The table holds band gaps for 9 crystals of space group Pnma. The values come from HSE06 calculations run in the unnamed code. All calculations use structures relaxed earlier with PBEsol. The mean atomic mass is not a calculated result. It follows from the formula.

| crystal | mean atomic mass (u) | band gap (eV) |
|---|---|---|
| InTlTe | 148.93 | 0.00 |
| RbTlTe | 139.15 | 1.74 |
| ZrPtSi | 104.80 | 0.00 |
| GeTe | 100.11 | 0.00 |
| In2O3 | 55.53 | 1.67 |
| LaScO3 | 46.37 | 5.89 |
| CrInO3 | 42.96 | 2.75 |
| TiO2 | 26.62 | 4.81 |
| MgSiO3 | 20.08 | 7.80 |

Crystals with a larger band gap mostly have a lower mean atomic mass. An exception: RbTlTe, with band gap 1.74 eV, has a mean atomic mass of 139.15 u, while GeTe, with band gap 0.00 eV, has 100.11 u. So RbTlTe has the larger band gap, but its mean atomic mass is higher. The 5 crystals that contain oxygen have a mean band gap of 4.58 eV, the others one of 0.43 eV.